Band gap and shear modulus of crystals that contain zinc

This table holds band gap and shear modulus for 14 crystals that contain zinc, all calculated in CP2K at the PBE level.

| crystal | structure | band gap (eV) | shear modulus (GPa) |
|---|---|---|---|
| Zn3Se2S | I-4m2 | 1.276 | 29 |
| ZnSiO3 | Pnma | 3.366 | 137 |
| CdZnS2 | P3m1 | 1.244 | 22 |
| ZnSe | rock salt | 0.000 | 35 |
| ZnGeN2 | R3m | 0.000 | 73 |
| ZnHgS2 | R3m | 0.309 | 21 |
| ZrZn3 | Cu3Au type | 0.000 | 45 |
| Hf4ZnPt | C2/m | 0.000 | 56 |
| ZnGa2Se4 | I-4 | 1.326 | 24 |
| ZrZn3 | Fm-3m | 0.000 | 26 |
| Zn2Ge2AsP3 | C2 | 0.784 | 44 |
| Y4MgZnSe8 | F-43m | 0.643 | 15 |
| RbScZnN2 | P-4m2 | 0.757 | 18 |
| ZnPt3 | Cu3Au type | 0.000 | 72 |

Within these crystals, shear modulus says little about band gap. At the top of the shear modulus range is ZnSiO3 with 137 GPa. At the bottom is Y4MgZnSe8 with 15 GPa. Calculations like these say nothing about synthesis. Some of the crystals listed exist only on paper.